## Fermi velocity, density and density of states near the Fermi level in a set of crystals that contain copper

This table gives calculated values of the Fermi velocity, density and density of states near the Fermi level for 9 crystals that contain copper, with every calculation done in GPAW 26.7.0 at the r2SCAN level.

```
crystal             mean Fermi velocity (×10⁵ m/s)  density (g/cm³)  DOS within 0.2 eV of the Fermi level (states/eV per atom)
ZrCu (CsCl type)                               2.9            7.455                                                      1.387
Zr3Cu (Cu3Au type)                             2.8            7.052                                                      1.217
TiTaCu2 (Heusler)                              2.1           10.121                                                      1.112
CuBi (rock salt)                              12.2           10.453                                                      0.453
Cu2AuSn (P-6m2)                               10.0           10.402                                                      0.409
MnInCu2 (Heusler)                              8.4            8.365                                                      0.325
CuSn (NiAs type)                              11.7            8.114                                                      0.299
AlCu (P4/mmm)                                  9.1            5.735                                                      0.291
AlCuPt2 (P4/mmm)                               6.8           14.399                                                      0.186
```

The density ranges from 5.735 g/cm³ for AlCu, which has the lowest density, up to 14.399 g/cm³ for AlCuPt2, which has the highest density. Knowing the density of states near the Fermi level of a crystal in this table does not give a clear indication of its density.